## Maximum atomic spin moment and degree of spin polarisation near the Fermi level of crystals that contain cobalt

For 12 crystals that contain cobalt, the maximum atomic spin moment and degree of spin polarisation near the Fermi level were calculated with SIESTA at the WC level and are given in the table. The geometries were taken from earlier relaxations with PBEsol.

```
crystal      structure  max. spin moment of an atom (μB)  degree of spin polarisation (%)
Nb3Co3Si2Ge        P-6                              0.32                             10.8
BaCoO3        P6_3/mmc                              0.78                             94.0
Co3Pt2Re3         Amm2                              1.36                             11.3
CoRu              P3m1                              1.39                             10.7
LaCo5           P6/mmm                              1.43                             79.1
CoCuPd           P-3m1                              1.74                             62.9
CoRh         NiAs type                              1.78                             13.0
FeCo2NiB2         Fmm2                              2.05                             49.6
MnCo3Pt2        P4/mmm                              2.26                              8.1
FeCo2Ni          I-4m2                              2.57                             57.2
MnCo2Ni2Pt3       P4mm                              2.61                             18.3
Fe2Co3Ni3         Pmmm                              2.73                             58.3
```

- Comparing the degree of spin polarisation near the Fermi level with the maximum atomic spin moment for these crystals gives no clear relation.
- The degree of spin polarisation near the Fermi level ranges from 8.1 % for MnCo3Pt2 to 94.0 % for BaCoO3.
- The degree of spin polarisation near the Fermi level of Nb3Co3Si2Ge is 10.8 % and that of CoRu is 10.7 %, almost equal. Their maximum atomic spin moments differ clearly, 0.32 μB against 1.39 μB.
- Of the crystals in the table, 3 contain platinum. Their mean degree of spin polarisation near the Fermi level is 12.6 %, while that of the others is 48.4 %.